For 14 crystals of space group Pmn2_1, the table gives the mean nearest-neighbour distance and formation energy. These are calculated values, obtained with LDA in VASP 6.6.1. Note the difference in origin: the mean atomic mass follows from the formula, while the other values were calculated.

\begin{tabular}{lrrr}
\hline
crystal & mean nearest-neighbour distance (Å) & mean atomic mass (u) & formation energy (eV/atom) \\
\hline
SiGeO4 & 1.80 & 27.45 & -2.6047 \\
SiPbO4 & 1.88 & 49.88 & -1.9661 \\
GePbO4 & 1.95 & 57.30 & -1.5476 \\
GaAlN2 & 1.90 & 31.18 & -1.2726 \\
IrPS & 2.23 & 85.08 & -0.8620 \\
NiIrSi2 & 2.33 & 76.77 & -0.6881 \\
IrAsS & 2.35 & 99.73 & -0.6737 \\
NiRuSi2 & 2.32 & 53.98 & -0.6439 \\
IrSbS & 2.44 & 115.35 & -0.5648 \\
PdPtGe2 & 2.47 & 111.69 & -0.5288 \\
WSe2 & 2.53 & 113.93 & -0.4945 \\
FeNiB2 & 1.95 & 34.04 & -0.4587 \\
NiPdSn2 & 2.56 & 100.63 & -0.3931 \\
IrBiS & 2.46 & 144.42 & -0.3150 \\
\hline
\end{tabular}

Of all the crystals in the table, IrBiS has the highest formation energy, −0.3150 eV/atom, and SiGeO4 the lowest, −2.6047 eV/atom. As a rule of thumb, a larger mean nearest-neighbour distance goes with a higher formation energy in this table, with some exceptions. One exception: IrAsS has a larger mean nearest-neighbour distance than FeNiB2 (2.35 Å against 1.95 Å), while its formation energy is lower (−0.6737 eV/atom against −0.4587 eV/atom). The series IrPS −0.8620 eV/atom, IrAsS −0.6737 eV/atom, IrSbS −0.5648 eV/atom, IrBiS −0.3150 eV/atom differs in one element only, taken from successive rows of one group. The formation energy rises at every step. The mean formation energy is −2.0395 eV/atom for the 3 crystals that contain oxygen and −0.6268 eV/atom for all the others.